Crystals of space group C2/m: mean nearest-neighbour distance, transverse speed of sound, longitudinal speed of sound and minimum optical phonon frequency

Listed here are 12 crystals of space group C2/m with their mean nearest-neighbour distance, transverse speed of sound, longitudinal speed of sound and minimum optical phonon frequency, all calculated with EAM using LAMMPS 22 Jul 2025.

```
crystal      mean nearest-neighbour distance (Å)  transverse speed of sound (km/s)  longitudinal speed of sound (km/s)  min. optical phonon at Γ (cm⁻¹)
Ta4Co7Cu                                    2.53                              2.34                                4.69                             60.7
Fe2CoNi3Pd2                                 2.59                              2.36                                4.84                             74.5
CuAgPd2                                     2.71                              1.94                                4.42                             82.5
CoNi2Pt3                                    2.60                              1.92                                4.26                             84.0
Cu2AgPt                                     2.64                              1.78                                3.74                             84.2
CoPd5                                       2.70                              2.25                                4.94                             89.6
Ta2W3                                       2.76                              2.50                                4.74                             91.7
Ni2PdPt                                     2.60                              2.05                                4.49                            103.5
FeCo3                                       2.51                              2.45                                5.20                            120.0
Ni4Pd                                       2.49                              2.54                                5.03                            121.2
Co3NiCu2                                    2.51                              2.74                                5.31                            127.9
Fe2Ni5                                      2.43                              3.70                                6.75                            158.2
```

The mean nearest-neighbour distance ranges from 2.43 Å for Fe2Ni5 to 2.76 Å for Ta2W3. The mean nearest-neighbour distances and longitudinal speeds of sound broadly run in opposite directions: crystals with a larger mean nearest-neighbour distance mostly show a lower longitudinal speed of sound. Compare Ta2W3 with CoNi2Pt3: the mean nearest-neighbour distance is 2.76 Å for Ta2W3 and 2.60 Å for CoNi2Pt3, so larger for Ta2W3, whereas the longitudinal speed of sound of Ta2W3, 4.74 km/s, is higher than that of CoNi2Pt3, 4.26 km/s.